Table of volume per atom, density and band gap for crystals of space group P2/m

For 8 crystals of space group P2/m, the volume per atom, density and band gap were calculated with PBE+D3, using CP2K. The table collects the results. The mean atomic mass in the table follows from the formula alone and needs no calculation.

| crystal | volume per atom (Å³) | mean atomic mass (u) | density (g/cm³) | band gap (eV) |
|---|---|---|---|---|
| Al5In | 17.9 | 41.6 | 3.9 | 0.000 |
| BiSbTe3 | 34.1 | 142.7 | 6.9 | 0.000 |
| MgAl5 | 16.8 | 26.5 | 2.6 | 0.000 |
| Al5Cd | 17.2 | 41.2 | 4.0 | 0.000 |
| GeSn3Te8 | 30.4 | 120.8 | 6.6 | 0.000 |
| GeSn3Se8 | 26.0 | 88.4 | 5.6 | 0.155 |
| GeSn3S8 | 22.5 | 57.1 | 4.2 | 0.836 |
| CaMgCd2Cl8 | 25.2 | 47.7 | 3.1 | 3.714 |

Crystals with a higher mean atomic mass mostly have a larger volume per atom as well. Compare GeSn3S8 with CaMgCd2Cl8: a higher mean atomic mass for GeSn3S8 (57.1 u against 47.7 u) comes with a smaller volume per atom (22.5 Å³ against 25.2 Å³). The largest volume per atom belongs to BiSbTe3 (34.1 Å³), the smallest volume per atom to MgAl5 (16.8 Å³). The volume per atom grows step by step along GeSn3S8 22.5 Å³, GeSn3Se8 26.0 Å³, GeSn3Te8 30.4 Å³, where a single element moves down its group.